# Crystals that contain gold: bulk modulus, elastic constant C44 and elastic constant C33

Listed below are 13 crystals that contain gold. For each, the bulk modulus, elastic constant C44 and elastic constant C33 were obtained by calculation with MACE-MPA-0 in MACE 0.3.16.

| crystal | bulk modulus (GPa) | C44 (GPa) | C33 (GPa) |
|---|---|---|---|
| In4Au (I4_1/a) | 40 | 7.21 | 59.59 |
| BaYAu2O5 (P4/mmm) | 93 | 10.61 | 72.60 |
| InAuSn (I4/mmm) | 55 | 1.41 | 83.21 |
| Au2SnBi (P-6m2) | 68 | 16.18 | 88.81 |
| Ag3Au3Sn2 (P-6m2) | 75 | 14.68 | 95.64 |
| AuPdSnBi (P3m1) | 76 | 23.22 | 118.30 |
| Au4TeSe5 (I4/m) | 83 | 16.12 | 134.69 |
| AlNi2AuSb2 (R3m) | 98 | 32.34 | 140.84 |
| NiAuSn (I4/mmm) | 92 | 13.22 | 151.86 |
| Fe2Au3 (I4/mmm) | 142 | 53.16 | 171.87 |
| In2Ni3Au (P-6m2) | 97 | 31.11 | 183.56 |
| FeNiAu2 (P4/mmm) | 155 | 81.38 | 189.55 |
| ScAu2BiO4 (P-3m1) | 99 | 18.20 | 236.41 |

Crystals with a higher elastic constant C33 tend to have a higher bulk modulus as well. An exception is Ag3Au3Sn2 compared with BaYAu2O5. Although Ag3Au3Sn2 has the higher elastic constant C33, 95.64 GPa against 72.60 GPa, its bulk modulus of 75 GPa is lower than the 93 GPa of BaYAu2O5. The highest bulk modulus in the table belongs to FeNiAu2, with 155 GPa, and the lowest to In4Au, with 40 GPa.